Calculated elastic constant C13, elastic constant C44 and elastic constant C12 of crystals of three elements

This table contains 14 crystals of three elements. Their elastic constant C13, elastic constant C44 and elastic constant C12 were not taken from experiment but calculated with PET-OMat-S in UPET.

| crystal | structure | C13 (GPa) | C44 (GPa) | C12 (GPa) |
|---|---|---|---|---|
| K6SeS2 | I4/mmm | 9.80 | 7.30 | 12.88 |
| Al6CuRh | P-6m2 | 55.34 | 23.07 | 134.18 |
| NiRuGe4 | R-3m | 97.97 | 25.13 | 113.44 |
| CoCu2Sn | P-6m2 | 76.38 | 25.41 | 111.17 |
| Fe5Co3Pt2 | R-3m | 108.24 | 27.92 | 163.20 |
| ZrSnS4 | P-4m2 | 24.41 | 28.86 | 11.58 |
| CoNiGe4 | P4/mmm | 98.88 | 32.20 | 109.27 |
| Zn2TeS | P-4m2 | 39.22 | 32.63 | 19.98 |
| FeNiSi4 | R-3m | 109.21 | 40.23 | 114.25 |
| CoCu6Pt | P-6m2 | 100.02 | 40.76 | 133.18 |
| TaMnAl10 | P312 | 68.96 | 82.45 | 52.42 |
| TaRuN2 | P-3m1 | 238.78 | 126.55 | 200.60 |
| BeFeCo2 | P4/mmm | 130.91 | 140.77 | 60.59 |
| Ta4MoC5 | R-3m | 228.48 | 217.65 | 190.67 |

The elastic constant C44 and the elastic constant C13 largely increase together: the higher the elastic constant C13, the higher the elastic constant C44 in most cases. One deviation is found for Fe5Co3Pt2 and TaMnAl10. The elastic constant C13 is 108.24 GPa for Fe5Co3Pt2 and 68.96 GPa for TaMnAl10, while the elastic constant C44 is 27.92 GPa and 82.45 GPa, so the elastic constant C44 of Fe5Co3Pt2 is lower despite its higher elastic constant C13. Likewise, a higher elastic constant C13 is obtained for NiRuGe4 than for Zn2TeS (97.97 GPa against 39.22 GPa), while the elastic constant C44 of NiRuGe4, at 25.13 GPa, is lower than the 32.63 GPa computed for Zn2TeS. At the upper end of the range of elastic constant C44 lies Ta4MoC5 with 217.65 GPa. At the lower end lies K6SeS2 with 7.30 GPa.